# Defect formation energy and maximum shift of a host atom for a set of point defects in crystals that contain oxygen

The values of defect formation energy and maximum shift of a host atom in this table are calculated, not measured. They come from PBEsol runs in VASP 6.6.1 for 8 point defects in crystals that contain oxygen.

\begin{tabular}{lrrrr}
\hline
crystal & crystal structure & defect & defect formation energy (eV) & max. shift of a host atom (Å) \\
\hline
PtMoO4 & Cmmm & Mo-on-Pt antisite, cell of 24 atoms & -3.493 & 0.09 \\
YNbO4 & P2/c & Li interstitial, cell of 25 atoms & 0.519 & 0.08 \\
Ba3Zr2O7 & I4/mmm & H interstitial, cell of 25 atoms & 1.643 & 0.23 \\
Mg3Mn2O5 & C2/m & Mn-on-Mg antisite (site 1 of 2), cell of 30 atoms & 3.316 & 0.07 \\
MgZn5O6 & P3m1 & O vacancy (site 2 of 6), cell of 35 atoms & 3.852 & 0.31 \\
ZrNbO4 & P-4m2 & O vacancy (4-fold site), cell of 23 atoms & 4.727 & 0.40 \\
AlInO3 & P6\_3/mmc & In vacancy, cell of 29 atoms & 8.777 & 0.23 \\
YScTa2O8 & P2 & Ta vacancy (site 1 of 2), cell of 23 atoms & 17.596 & 0.88 \\
\hline
\end{tabular}

The defect formation energy ranges from −3.493 eV for the Mo-on-Pt antisite in PtMoO4 to 17.596 eV for the Ta vacancy in YScTa2O8. The defect formation energy and the maximum shift of a host atom tend to rise together. Some crystals do not follow this. Compare the Mn-on-Mg antisite in Mg3Mn2O5 with the Mo-on-Pt antisite in PtMoO4. The defect formation energy of the Mn-on-Mg antisite in Mg3Mn2O5 is higher, at 3.316 eV versus −3.493 eV. Its maximum shift of a host atom, at 0.07 Å versus 0.09 Å, is smaller all the same.

Each defect is neutral. The pure elements serve as the source and sink of atoms in the energies.